## Results for films that contain aluminium: ionisation energy and band gap

Using GPAW, the ionisation energy and band gap of 8 films that contain aluminium were calculated with PBEsol. The results are tabulated below.

\begin{tabular}{lrrrr}
\hline
crystal & crystal structure & film & ionisation energy (eV) & band gap (eV) \\
\hline
Sc2AlIn3N6(010) & C2/m & 9.6 Å & 4.01 & 0.395 \\
AlAs(110) & zinc blende & 14.1 Å & 5.35 & 0.739 \\
Al2GaIn2As5(010) & Cm & 4.1 Å & 5.37 & 1.640 \\
Al2CS(11-20) & P3m1 & 3.4 Å & 5.34 & 1.816 \\
Al2PN(11-20) & R3m & 3.4 Å & 5.93 & 2.656 \\
AlBN2(11-20) & P3m1 & 8.6 Å & 5.18 & 2.738 \\
TaAlO4(010) & Pbcn & 11.3 Å & 7.13 & 3.319 \\
YAlO3(100) & Pnma & 8.0 Å & 6.33 & 3.510 \\
\hline
\end{tabular}

YAlO3(100) shows the largest band gap of the table and Sc2AlIn3N6(010) the smallest. Crystals with a higher ionisation energy mostly have a larger band gap as well. An exception is seen for Al2GaIn2As5(010) and AlBN2(11-20): Al2GaIn2As5(010) has the higher ionisation energy of the two (5.37 eV against 5.18 eV), yet its band gap is smaller (1.640 eV against 2.738 eV).